Listed below are the volume per atom and density of 9 crystals that contain nitrogen, as calculated with PET-MAD-S 1.6 in UPET 0.3.1. Of the listed quantities, only the mean atomic mass is not a calculated result, since the formula fixes it.

```
crystal,structure,volume per atom (Å³),density (g/cm³),mean atomic mass (u)
HgSiN2,P3m1,12.27,8.7,64.17
Sc2AlGaB2N6,Cm,10.30,3.9,24.36
AlGa3Sb2N2,Cm,18.35,5.7,63.46
Sc2GaBN4,P1,11.92,3.9,28.31
Ni2NF,P-4m2,10.17,6.1,37.60
Sc3Al2N5,R-3m,10.05,4.3,25.89
HfSiCN,Cm,11.06,8.7,58.15
YAl2Ga4InN8,Pm,12.39,5.4,40.54
Y2ScAlN4,C2/m,12.26,5.2,38.22
```

As a tendency, mean atomic mass and density rise together. Entries with a higher mean atomic mass generally show a higher density. Against this tendency, YAl2Ga4InN8 has a higher mean atomic mass than Ni2NF (40.54 u against 37.60 u) but a lower density (5.4 g/cm³ against 6.1 g/cm³). Because density is mean atomic mass over volume per atom, YAl2Ga4InN8 can be less dense than Ni2NF while having the heavier atoms. Each atom of YAl2Ga4InN8 occupies 12.39 Å³, whereas in Ni2NF it occupies 10.17 Å³. With mean atomic mass values of 64.17 u and 63.46 u, HgSiN2 and AlGa3Sb2N2 are almost alike in this respect. Their density, however, differs clearly, at 8.7 g/cm³ and 5.7 g/cm³. Not all of the crystals here are known to be makeable, and calculations like these cannot show it. Some exist only on paper.